Calculated band gaps of crystals that contain selenium

For 19 crystals that contain selenium, band gaps were computed. The method was mBJ, and the program was VASP 6.6.1. The table shows the results. These calculations start from structures relaxed with another method, PBEsol. No calculation is needed for the mean atomic mass. The formula gives it.

```
crystal       structure  band gap (eV)  mean atomic mass (u)
Rb2CdSeSO6          R3m          5.739                 44.58
Mg3SeS2           I-4m2          4.408                 36.00
Mg3ZnSe4          P-43m          3.602                 56.77
Mg4TeSe3             Cm          3.202                 57.72
CaSe          rock salt          2.800                 59.52
Mg3PbSe4          P-43m          2.312                 74.50
Cd3SeS2            P3m1          2.198                 80.05
Zn6Cd2TeSeS6         Pm          1.948                 63.50
MgCd4Te3Se2       I-4m2          1.925                101.47
Mg5ZnSe6           Cmmm          1.717                 55.06
K2Sn2Se5           C2/c          1.542                 78.94
ZnCd3Se8            R-3          1.495                 86.20
Mn2SeS             C2/m          1.240                 55.23
MgZnSn2Se4           Pm          1.139                 80.37
Pb5Se3S2           C2/m          0.873                133.70
Ge6TeSe3S2           P1          0.377                 72.03
Ge3SnSe4             Pm          0.187                 81.56
Cu2HgSnSe4        I-42m          0.000                 95.28
GeSb2Se4          I-4m2          0.000                 90.29
```

Sorted by band gap, the crystals show a mostly falling mean atomic mass. A crystal with a larger band gap usually has a lower mean atomic mass. Compare MgCd4Te3Se2 and Ge6TeSe3S2. For MgCd4Te3Se2, the band gap is 1.925 eV, for Ge6TeSe3S2 it is 0.377 eV. So the band gap of MgCd4Te3Se2 is larger. But the mean atomic mass of MgCd4Te3Se2, 101.47 u, is higher than that of Ge6TeSe3S2, 72.03 u.